Young's modulus, minimum optical phonon frequency and elastic constant C44 of crystals of space group P4mm

The table below lists the Young's modulus, minimum optical phonon frequency and elastic constant C44 of 14 crystals of space group P4mm, and every value in it was calculated with PET-OMat-S in UPET 0.3.1.

```
crystal	Young's modulus (GPa)	min. optical phonon at Γ (cm⁻¹)	C44 (GPa)
AlCoCu2	123.3	176	104
NiPdSi2	143.3	143	86
AlRhRuW	309.3	126	147
Al3NiRhRu	256.8	116	106
TiTaRe2	276.4	115	111
Al3CoPtRh	155.1	90	100
Co3Cu3Sb2	132.9	86	50
Hf2CrMoN4	279.2	83	59
W2Mo2Si7Ge	369.0	81	161
Gd2AlCo2As	81.6	80	33
Ce2AlCo2As	50.4	73	5
Pd3PtSi4	129.7	70	66
NiPd3PtSi5	31.2	24	12
CrTeO6	115.0	-119	6
```

There is a clear trend between the minimum optical phonon frequency and the elastic constant C44. On the whole, the crystals with a higher minimum optical phonon frequency also show a higher elastic constant C44. We should not expect the rule to hold for every pair. For NiPdSi2 and W2Mo2Si7Ge, the minimum optical phonon frequency values are 143 cm⁻¹ and 81 cm⁻¹, so NiPdSi2 has the higher one, but the elastic constant C44 values are 86 GPa and 161 GPa, and the elastic constant C44 of NiPdSi2 is lower.

Two crystals can be alike in one property and quite different in another. W2Mo2Si7Ge and Gd2AlCo2As have nearly the same minimum optical phonon frequency, 81 cm⁻¹ and 80 cm⁻¹, but their elastic constant C44 differs clearly, at 161 GPa and 33 GPa. If we sort the table by minimum optical phonon frequency, AlCoCu2 comes out on top with 176 cm⁻¹, and CrTeO6 sits at the bottom with −119 cm⁻¹.

Before moving on, check the sign of every phonon frequency in the table. A negative entry is the usual way of writing an imaginary frequency, and such a frequency means the structure is not stable in this form. These results do not tell us whether all of the crystals can really be made. Some of them have so far appeared only in calculations.